**Comparison of crystals of space group P-4m2 by volume per atom, band gap and formation energy**

For 15 crystals of space group P-4m2, the volume per atom, band gap and formation energy given below were calculated with LDA in CP2K 2026.2.

```
crystal,volume per atom (Å³),band gap (eV),formation energy (eV/atom)
Zn4Te3Se,25.9,1.126,-0.4730
ZrTiCo2P2,13.7,1.167,-1.0863
Al3BP2N2,12.5,0.208,-0.9402
ZrTiCo2As2,14.7,1.133,-0.9317
ZrTiCo2Sb2,17.0,1.008,-0.7254
KYCdN2,21.1,0.199,-0.5776
MgHgSe2,27.0,0.462,-0.6676
Al2GaInSb4,29.5,0.504,-0.1529
CaZnO2,12.5,1.127,-2.3101
NaYCdN2,18.9,0.000,-0.5188
AlGa2AsP4,20.8,0.000,-0.1690
Y2AlInN4,14.3,0.256,-1.2854
In5TlBi6,28.9,0.000,0.0014
SiGeSn2,26.5,0.187,0.0954
Al2Ga4As3P3,21.0,1.184,-0.4319
```

No crystal in the table exceeds SiGeSn2 in formation energy, at 0.0954 eV/atom, and none falls below CaZnO2, at -2.3101 eV/atom. Crystals with a larger volume per atom tend to have a higher formation energy as well. One departure from this trend concerns MgHgSe2 and AlGa2AsP4. Although the volume per atom of MgHgSe2 is larger (27.0 Å³ versus 20.8 Å³), its formation energy is lower (-0.6676 eV/atom versus -0.1690 eV/atom). In the series ZrTiCo2P2 -1.0863 eV/atom, ZrTiCo2As2 -0.9317 eV/atom, ZrTiCo2Sb2 -0.7254 eV/atom, where a single element descends one group of the periodic table, the formation energy grows at each step.